The table below gives maximum zone-centre phonon frequency without LO shift, mean nearest-neighbour distance and minimum optical phonon frequency for 15 crystals that contain iron, calculated with PBEsol using the unnamed plane-wave code. The mean atomic mass is included for reference. It follows from the formula and involves no calculation of the crystal.

```
crystal       structure  mean atomic mass (u)  max. phonon at Γ, no LO shift (cm⁻¹)  mean nearest-neighbour distance (Å)  min. optical phonon at Γ (cm⁻¹)
V2FeW           Heusler                  85.4                                273.79                               2.5506                            232.8
LaFeSi           P4/nmm                  74.3                                389.63                               2.5304                             97.8
BaFe2As2         I4/mmm                  79.8                                323.84                               2.4992                             98.1
La2Fe3Ru3Si4       P2/m                  71.7                                449.74                               2.4792                            -72.7
MnFe2Ni9          P-3m1                  57.9                                301.81                               2.4615                            132.9
CrFeCoGe          F-43m                  59.9                                259.31                               2.4410                            231.0
GaFe2Co           F-43m                  60.1                                272.00                               2.4407                            218.6
La2HfFeS6         Fm-3m                  70.5                                497.17                               2.4309                           -171.7
Fe3Co            P4/mmm                  56.6                                287.82                               2.4268                            207.3
V2AlFe3          P4/mmm                  49.4                                389.05                               2.4263                            147.9
MnFe2Co          P4/mmm                  56.4                                284.81                               2.4118                            210.7
FeSi              P2_13                  42.0                                478.96                               2.2565                            215.6
TaFePb2O6        P4/mmm                  74.7                                661.51                               2.1047                            -43.8
InFeAsN            P3m1                  64.9                                642.19                               2.0827                             20.4
Ca2FePbO6          I4/m                  43.9                                613.98                               2.0075                           -154.5
```

- Across the table, a higher maximum zone-centre phonon frequency without LO shift tends to go with a lower minimum optical phonon frequency.
- FeSi and BaFe2As2 are an example where the tendency fails: the maximum zone-centre phonon frequency without LO shift of FeSi is higher (478.96 cm⁻¹ against 323.84 cm⁻¹), and still its minimum optical phonon frequency, 215.6 cm⁻¹, is higher than the 98.1 cm⁻¹ found for BaFe2As2.
- A further exception is TaFePb2O6. Its maximum zone-centre phonon frequency without LO shift is higher than that of La2HfFeS6 (661.51 cm⁻¹ against 497.17 cm⁻¹), but its minimum optical phonon frequency is higher (-43.8 cm⁻¹ against -171.7 cm⁻¹).
- Of the crystals listed, V2FeW has the highest minimum optical phonon frequency (232.8 cm⁻¹) and La2HfFeS6 the lowest (-171.7 cm⁻¹).

Negative entries in the phonon frequency table are how we record imaginary frequencies. An imaginary frequency means the structure is not stable in this form.